Each of the 7 films that contain magnesium in the table has its electron affinity, band gap and ionisation energy listed, as calculated with LDA in CP2K 2026.2. These calculations start from structures that had already been relaxed with HSE06.

| crystal | crystal structure | film | electron affinity (eV) | band gap (eV) | ionisation energy (eV) |
|---|---|---|---|---|---|
| Mg2CdSeS2(100) | Cmc2_1 | 12.3 Å | 3.908 | 2.30 | 6.20 |
| Mg2ZnCdO4(11-20) | P3m1 | 8.3 Å | 4.424 | 1.36 | 5.79 |
| MgHgTe2(110) | I-42d | 11.4 Å | 4.196 | 1.31 | 5.51 |
| MgTe(11-20) | NiAs type | 12.5 Å | 4.774 | 1.28 | 6.06 |
| MgNiO3(0001) | R-3 | 4.5 Å | 3.227 | 1.25 | 4.48 |
| MgVO3(010) | Cmcm | 15.2 Å | 4.038 | 0.47 | 4.51 |
| Mg3N2(10-10) | P6_3/mmc | 12.0 Å | 3.318 | 0.36 | 3.68 |

The ionisation energy and the band gap tend to rise together: a higher ionisation energy usually comes with a larger band gap. MgTe(11-20) and Mg2ZnCdO4(11-20) go against this. The ionisation energy is 6.06 eV for MgTe(11-20) and 5.79 eV for Mg2ZnCdO4(11-20), while the band gap is 1.28 eV for MgTe(11-20) and 1.36 eV for Mg2ZnCdO4(11-20), so MgTe(11-20) has the smaller band gap despite its higher ionisation energy. For the band gap, the two ends of the table are Mg3N2(10-10) at 0.36 eV and Mg2CdSeS2(100) at 2.30 eV. For MgNiO3(0001) and MgVO3(010) the ionisation energy is almost the same, 4.48 eV and 4.51 eV, but the band gaps differ clearly, at 1.25 eV and 0.47 eV.